Below you'll find 17 crystals of space group Pmmm with their Debye temperature, Poisson's ratio and formation energy. These are calculated values. The method was PET-OMat-S, run in UPET.

| crystal | elastic Debye temperature (K) | Poisson's ratio | formation energy (eV/atom) |
|---|---|---|---|
| Co3Ni2IrRu2 | 451.31 | 0.270 | 0.12 |
| MnPd2Ru | 342.80 | 0.328 | 0.07 |
| CoNiMo2 | 456.43 | 0.312 | 0.01 |
| NbCoRuMo | 364.00 | 0.362 | 0.00 |
| FeCoPd2 | 379.81 | 0.286 | −0.01 |
| Fe3Co3Ni2 | 411.91 | 0.324 | −0.02 |
| Ti6NbCu4Mo | 317.59 | 0.368 | −0.06 |
| Mn2CoNi5 | 473.52 | 0.280 | −0.09 |
| MnFe3Co2Pt2 | 348.98 | 0.245 | −0.09 |
| Zn2NiCu | 319.12 | 0.356 | −0.17 |
| FePdPt2 | 319.96 | 0.060 | −0.17 |
| NbVW2Si4Ge4 | 514.98 | 0.200 | −0.20 |
| HfNbGa4 | 311.54 | 0.284 | −0.20 |
| NbAlCoNi | 382.07 | 0.361 | −0.28 |
| TiAlCoRh | 419.16 | 0.333 | −0.72 |
| Sc2AlGaN4 | 828.67 | 0.206 | −1.18 |
| Hf2TiRuN4 | 482.09 | 0.308 | −1.21 |

The formation energy of Co3Ni2IrRu2 is the highest here, 0.12 eV/atom. The formation energy of Hf2TiRuN4 is the lowest, −1.21 eV/atom. Sorting by Debye temperature doesn't bring the formation energy into any clear order.